### Table: transverse speed of sound and mean nearest-neighbour distance for crystals of space group P-6m2

In this table you will find 13 crystals of space group P-6m2. I computed their transverse speed of sound and mean nearest-neighbour distance with PET-OMAD-S, running UPET.

```
crystal      transverse speed of sound (km/s)  mean nearest-neighbour distance (Å)
Li5Hg                                     1.3                               2.9432
In2Ag3Au3                                 1.3                               2.9073
Na8Mg3InPb4                               1.7                               3.1431
Al2CuPt                                   2.3                               2.5818
OsRe7                                     2.6                               2.7195
NiPtRu2                                   2.8                               2.5669
ScTi7                                     2.9                               2.8573
CuRu3                                     3.3                               2.6027
LiMg7                                     3.4                               3.1271
ZrHf2MoN4                                 3.4                               2.2354
Ta2MoN3                                   3.7                               2.1948
HfNb2Mo3N6                                3.8                               2.1632
MgMoN2                                    3.9                               2.1052
```

On the whole, crystals with a higher transverse speed of sound have a smaller mean nearest-neighbour distance, though the rule is not strict. I would point to LiMg7 and Al2CuPt as a case that goes against this. Although LiMg7 has the higher transverse speed of sound (3.4 km/s, compared with 2.3 km/s), its mean nearest-neighbour distance (3.1271 Å) is larger than that of Al2CuPt (2.5818 Å). Of the crystals in the table, Na8Mg3InPb4 has the largest mean nearest-neighbour distance (3.1431 Å) and MgMoN2 the smallest (2.1052 Å).